**Results for films that contain nickel: mean nearest-neighbour distance and surface energy**

The table lists the mean nearest-neighbour distance and surface energy of 7 films that contain nickel, calculated with vdW-DF-cx in SIESTA 5.4.2.

\begin{tabular}{lrrrr}
\hline
crystal & crystal structure & film & mean nearest-neighbour distance (Å) & surface energy (J/m²) \\
\hline
Co3Ni(110) & P4/mmm & 3.4 Å & 2.35 & 3.299 \\
HfCoNiSi2(100) & I-4m2 & 5.6 Å & 2.33 & 2.840 \\
NiPt(110) & P4/mmm & 9.5 Å & 2.58 & 2.787 \\
MnNi(110) & CsCl type & 4.1 Å & 2.41 & 2.499 \\
NiGe(010) & Pnma & 6.9 Å & 2.34 & 1.871 \\
Al4Ni3(001) & C2/m & 9.1 Å & 2.40 & 1.857 \\
NiSi2(111) & fluorite & 6.2 Å & 2.33 & 1.446 \\
\hline
\end{tabular}

Sorting by the mean nearest-neighbour distance did not bring the surface energy into any clear order here. For HfCoNiSi2(100) the mean nearest-neighbour distance was 2.33 Å and the surface energy 2.840 J/m². For NiGe(010) the mean nearest-neighbour distance was close, at 2.34 Å, but the surface energy was 1.871 J/m². Co3Ni(110) had the highest surface energy, at 3.299 J/m², and NiSi2(111) the lowest, at 1.446 J/m².